### How crystals that contain niobium compare in formation energy, Young's modulus and transverse speed of sound

The table below lists the formation energy, Young's modulus and transverse speed of sound of 8 crystals that contain niobium, all calculated with SevenNet-l3i5 in SevenNet. These results say nothing about whether each crystal can be made. Some of them have so far existed only on paper.

```
crystal,structure,formation energy (eV/atom),Young's modulus (GPa),transverse speed of sound (km/s)
SrNbO3,cubic perovskite,-2.7603,184,3.54
NbW4MoC6,Cm,-0.1882,438,3.63
SrCaNb2O6,Imm2,-2.7363,143,3.20
HfNb2C3,P-3m1,-0.7113,413,4.20
ZrNb2Pb3O9,Pm,-2.0758,129,2.47
TaNb2Si9C12,P31m,-0.1088,233,4.39
NbIr3,Cu3Au type,-0.5773,290,2.43
ZrTi2NbSi8,Cm,-0.5815,186,3.95
```

As a rule, though not without exceptions, the formation energy is higher where the Young's modulus is higher. One pair that goes against it is SrNbO3 and ZrNb2Pb3O9. Although SrNbO3 has the higher Young's modulus, 184 GPa compared with 129 GPa, its formation energy of −2.7603 eV/atom is lower than the −2.0758 eV/atom of ZrNb2Pb3O9. Those that contain oxygen, 3 in all, reach a mean formation energy of −2.5241 eV/atom, while the remaining crystals average −0.4334 eV/atom.